Calculated electron affinity and band gap for films with (11-20) faces

For 17 films with (11-20) faces, the electron affinity and band gap were calculated with PBEsol using CP2K, and the results are given below.

| crystal | crystal structure | film | electron affinity (eV) | band gap (eV) |
|---|---|---|---|---|
| LaLuO3(11-20) | P3m1 | 5.6 Å | 1.323 | 2.560 |
| YSc2Cu3O6(11-20) | – | 10 Å, Y at the surface | 1.373 | 1.980 |
| Na5BrCl4(11-20) | R-3m | 6.0 Å | 2.170 | 3.719 |
| SrCdF4(11-20) | R-3m | 7.9 Å | 2.647 | 4.008 |
| Si(11-20) | P6_3/mmc | 5.7 Å, H-capped | 2.890 | 2.322 |
| AlAgTe2(11-20) | P3m1 | 4.4 Å | 3.005 | 2.221 |
| SiGe(11-20) | wurtzite | 7.8 Å, H-capped | 3.139 | 1.685 |
| SiGeSn2(11-20) | R3m | 4.3 Å, H-capped | 3.174 | 1.733 |
| Sc2AlCu3O6(11-20) | – | 10 Å, Al at the surface | 3.209 | 2.050 |
| LiTaO3(11-20) | R3c | 10.3 Å | 3.395 | 3.533 |
| Zn4Te2SeS(11-20) | P3m1 | 8.2 Å | 3.485 | 1.924 |
| In2SbAs(11-20) | P3m1 | 4.4 Å | 3.675 | 1.473 |
| CdSe(11-20) | wurtzite | 4.3 Å | 3.678 | 2.184 |
| In2SbP(11-20) | R3m | 4.4 Å | 3.710 | 1.452 |
| ZnHgSeS(11-20) | P3m1 | 8.1 Å | 4.192 | 1.369 |
| ZnHg4Se5(11-20) | R3m | 6.4 Å | 4.482 | 0.888 |
| ZrCu2WO6(11-20) | R-3 | 10.4 Å | 4.819 | 0.964 |

At 4.008 eV, SrCdF4(11-20) showed the largest band gap of the table. ZnHg4Se5(11-20) showed the smallest band gap, at 0.888 eV. Crystals with a larger band gap mostly had a smaller electron affinity. Against this tendency, the electron affinity of LiTaO3(11-20) (3.395 eV) was larger than that of YSc2Cu3O6(11-20) (1.373 eV), even though its band gap was larger (3.533 eV against 1.980 eV). Of the entries, 3 contain zinc. Their mean band gap was 1.394 eV, compared with 2.277 eV for the others.